**Survey of volume per atom and density across crystals that contain oxygen**

The table below gives the volume per atom and density of 11 crystals that contain oxygen, calculated with SevenNet-l3i5+D3(BJ) in SevenNet 0.13.0. Of the quantities tabulated, only the mean atomic mass is obtained from the formula rather than calculated.

| crystal | volume per atom (Å³) | mean atomic mass (u) | density (g/cm³) |
|---|---|---|---|
| TiGeO4 (F-43m) | 23.00 | 30.7 | 2.2 |
| MgHg4O5 (R3m) | 16.76 | 90.7 | 9.0 |
| KSbO3 (R-3) | 15.56 | 41.8 | 4.5 |
| SiGeO4 (C222_1) | 14.14 | 27.5 | 3.2 |
| LaHfNO2 (I2_12_12_1) | 13.81 | 72.7 | 8.7 |
| ZrTiPb2O6 (P4/mmm) | 13.55 | 64.9 | 8.0 |
| BaTiO3 (cubic perovskite) | 12.88 | 46.6 | 6.0 |
| BaSrTi2O6 (Imm2) | 12.58 | 41.7 | 5.5 |
| HfSnO4 (P2_1/c) | 12.50 | 60.2 | 8.0 |
| TiO2 (Pbca) | 10.83 | 26.6 | 4.1 |
| Ti2SiGeO8 (I-4m2) | 10.23 | 27.0 | 4.4 |

The highest density in the table belongs to MgHg4O5 (9.0 g/cm³). The lowest density belongs to TiGeO4 (2.2 g/cm³). As a rule, though not without exceptions, the crystals with a higher mean atomic mass are also those with a higher density. An exception is TiGeO4 compared with TiO2: although the mean atomic mass of TiGeO4 is higher (30.7 u against 26.6 u), its density is lower (2.2 g/cm³ against 4.1 g/cm³). Despite its heavier atoms, TiGeO4 is less dense than TiO2, since its volume per atom of 23.00 Å³ exceeds the 10.83 Å³ of TiO2 by enough to outweigh the difference in mass. The 3 crystals that contain germanium have a mean density of 3.3 g/cm³, against 6.7 g/cm³ for the rest.